This record gives calculated minimum direct gap and effective hole mass for 13 crystals that contain tellurium. The calculations were run in GPAW with r2SCAN. No calculation was needed for the mean atomic mass, which followed from the formula.

| crystal | structure | minimum direct gap (eV) | mean atomic mass (u) | hole mass (mₑ) |
|---|---|---|---|---|
| Al2TeS2 | I4_1md | 3.283 | 49.14 | 1.7 |
| KInTe2 | I4/mcm | 1.581 | 102.28 | 0.6 |
| SnPb2Te2Se | Imm2 | 0.419 | 144.55 | 0.1 |
| CaTe | rock salt | 3.078 | 83.84 | 0.4 |
| ZnPb2Te2Se | P3m1 | 1.188 | 135.66 | 0.6 |
| Ge4Sn4Te7Se | Cm | 0.499 | 108.60 | 0.1 |
| CsAu3Te2 | P-3m1 | 2.618 | 163.17 | 1.0 |
| Ga2TeSe2 | P1 | 1.594 | 85.00 | 0.4 |
| Zn3Te2Se | Imm2 | 1.602 | 88.39 | 0.3 |
| Cd6HgTe6Se | Cm | 0.800 | 122.83 | 0.2 |
| Cd4Te2SeS | P-42m | 0.911 | 101.98 | 0.2 |
| Cd5Te4Se | I-4 | 1.087 | 115.14 | 0.2 |
| Ge2PbTe2Se | Cm | 0.801 | 114.44 | 0.3 |

- The largest minimum direct gap in the table belonged to Al2TeS2, at 3.283 eV, and the smallest to SnPb2Te2Se, at 0.419 eV.
- As a rule, where the effective hole mass was larger, the minimum direct gap was larger too.
- Against the tendency, ZnPb2Te2Se shows a larger effective hole mass than Zn3Te2Se (0.6 mₑ vs. 0.3 mₑ), while its minimum direct gap is smaller (1.188 eV vs. 1.602 eV).
- The 9 crystals that contain selenium had a mean minimum direct gap of 0.989 eV, the others one of 2.640 eV.